Results for crystals that contain tantalum: bulk modulus and density

Below are bulk modulus and density of 10 crystals that contain tantalum, all computed with PET-OMat-S+D3(BJ) using UPET 0.3.1.

| crystal | structure | bulk modulus (GPa) | density (g/cm³) |
|---|---|---|---|
| TaGaCl8 | P2 | 7.29 | 3.15 |
| ScTaCl8 | P2 | 12.27 | 3.20 |
| TaNbBr5Cl3 | P1 | 15.39 | 4.70 |
| TaIrS4 | Pmn2_1 | 52.77 | 7.44 |
| TaV3O10 | P1 | 116.54 | 5.38 |
| TaNb2Sb3 | Cm | 140.59 | 9.75 |
| Li2TaSbO6 | R3 | 146.37 | 6.54 |
| TaNbP2 | C2 | 207.50 | 8.97 |
| LuTaO4 | R-3m | 240.83 | 10.69 |
| TaVO4 | R-3m | 252.45 | 8.24 |

Where the bulk modulus is higher, the density is usually higher too. One case against the tendency is TaVO4 versus TaNb2Sb3: bulk modulus 252.45 GPa against 140.59 GPa, but density 8.24 g/cm³ against 9.75 g/cm³, so the density of TaVO4 is lower.